Electron affinity, ionisation energy and band gap: values for sheets that contain sulfur

The table below gives the electron affinity, ionisation energy and band gap of 10 sheets that contain sulfur, all calculated with HSE03 in VASP. The geometries were taken from an earlier relaxation with PBE.

```
crystal,electron affinity (eV),ionisation energy (eV),band gap (eV)
Mo3Se2S4,4.1,5.99,1.89
Mo2TeS3,3.9,5.66,1.78
HfSn3SeS7,5.8,7.05,1.28
HfSnS4,6.2,7.15,0.98
HfS2,5.0,6.88,1.92
Hf2SeS3,5.0,6.49,1.51
ZrHfTiS6,5.2,6.69,1.46
Zr2Se3S,5.4,6.91,1.47
Ge2SeS,3.2,4.94,1.74
SnS2,5.1,7.29,2.20
```

The electron affinity ranges from 3.2 eV for Ge2SeS to 6.2 eV for HfSnS4. There is a general tendency for the electron affinity to be larger in crystals with a higher ionisation energy. One exception is SnS2: its ionisation energy of 7.29 eV is higher than the 7.05 eV of HfSn3SeS7, but its electron affinity, 5.1 eV, is smaller than that of HfSn3SeS7, 5.8 eV. Crystals that contain tin, 3 in number, show a mean electron affinity of 5.7 eV, compared with 4.5 eV for the rest.